For 18 crystals of two elements, the table gives the band gap, effective hole mass and mean nearest-neighbour distance as we calculate them with r2SCAN, using VASP 6.6.1. We add the mean atomic mass from the formula. It is not a result of the calculations.

| crystal | mean atomic mass (u) | band gap (eV) | hole mass (mₑ) | mean nearest-neighbour distance (Å) |
|---|---|---|---|---|
| Ga4Cl7 (R-3m) | 47.91 | 3.4 | 2.74 | 2.4120 |
| CO2 (C2/c) | 14.67 | 7.7 | 1.82 | 1.3722 |
| LiCl (wurtzite) | 21.20 | 6.8 | 1.36 | 2.3596 |
| Li2S3 (Cmc2_1) | 22.01 | 1.8 | 1.34 | 2.2512 |
| PbCl2 (P4_2/mnm) | 92.70 | 3.5 | 1.28 | 2.8889 |
| In2S3 (R-3c) | 65.16 | 1.0 | 0.72 | 2.5687 |
| SrI2 (fluorite) | 113.81 | 3.6 | 0.64 | 3.4831 |
| Ag2S (Pn-3m) | 82.60 | 1.9 | 0.63 | 2.3319 |
| BeSe (P4_2/mnm) | 43.99 | 3.3 | 0.51 | 2.2153 |
| ZrS2 (Pca2_1) | 51.78 | 1.3 | 0.43 | 2.5398 |
| AlP (zinc blende) | 28.98 | 1.9 | 0.37 | 2.3696 |
| Si11Ge (P3m1) | 31.80 | 0.6 | 0.25 | 2.3575 |
| Zn3P2 (P4_2/nmc) | 51.62 | 0.7 | 0.24 | 2.3421 |
| Si11Ge (P-4m2) | 31.80 | 0.7 | 0.21 | 2.3601 |
| InP (wurtzite) | 72.90 | 1.1 | 0.21 | 2.5542 |
| Mg2Ge (antifluorite) | 40.41 | 0.4 | 0.20 | 2.7519 |
| Si5Ge7 (R3) | 54.07 | 0.5 | 0.16 | 2.3876 |
| Si3Ge2 (R3m) | 45.90 | 0.6 | 0.16 | 2.3815 |

Crystals with a larger band gap mostly have a larger effective hole mass as well. AlP and In2S3 go against this tendency: AlP has the larger band gap (1.9 eV against 1.0 eV), yet its effective hole mass is smaller, 0.37 mₑ against 0.72 mₑ. For the remaining crystals the mean effective hole mass is 0.53 mₑ, while for the 3 that contain chlorine it is 1.79 mₑ.